This table covers 9 crystals that contain selenium. Listed are band gap, volume per atom and bulk modulus, calculated at the HSE06 level with the unnamed plane-wave code.

```json
[
  {"crystal": "MgCdSe2", "structure": "P-4m2", "band gap (eV)": 2.43, "volume per atom (Å³)": 27.6, "bulk modulus (GPa)": 49.5},
  {"crystal": "AlGaSe5", "structure": "I-4", "band gap (eV)": 2.45, "volume per atom (Å³)": 25.4, "bulk modulus (GPa)": 20.4},
  {"crystal": "Ga2CuAgTeSe3", "structure": "P1", "band gap (eV)": 1.27, "volume per atom (Å³)": 25.0, "bulk modulus (GPa)": 55.7},
  {"crystal": "Mg3Te2Se", "structure": "Immm", "band gap (eV)": 1.14, "volume per atom (Å³)": 24.2, "bulk modulus (GPa)": 54.5},
  {"crystal": "AlInSe2", "structure": "P4/mmm", "band gap (eV)": 0.00, "volume per atom (Å³)": 22.7, "bulk modulus (GPa)": 63.5},
  {"crystal": "Ga2CuPSe2", "structure": "I-4m2", "band gap (eV)": 1.28, "volume per atom (Å³)": 21.5, "bulk modulus (GPa)": 72.2},
  {"crystal": "Al3InSe4", "structure": "Pm-3m", "band gap (eV)": 0.00, "volume per atom (Å³)": 21.4, "bulk modulus (GPa)": 62.5},
  {"crystal": "Ga2CuPSeS", "structure": "C222_1", "band gap (eV)": 1.46, "volume per atom (Å³)": 20.5, "bulk modulus (GPa)": 76.6},
  {"crystal": "Pd3Se2", "structure": "R32", "band gap (eV)": 0.00, "volume per atom (Å³)": 18.8, "bulk modulus (GPa)": 94.5}
]
```

Crystals with a larger volume per atom mostly have a lower bulk modulus. MgCdSe2 and AlGaSe5 do not fit this pattern. Volume per atom is larger for MgCdSe2 (27.6 Å³ against 25.4 Å³), while its bulk modulus is higher (49.5 GPa against 20.4 GPa). At the top of the volume per atom range is MgCdSe2 with 27.6 Å³. At the bottom is Pd3Se2 with 18.8 Å³.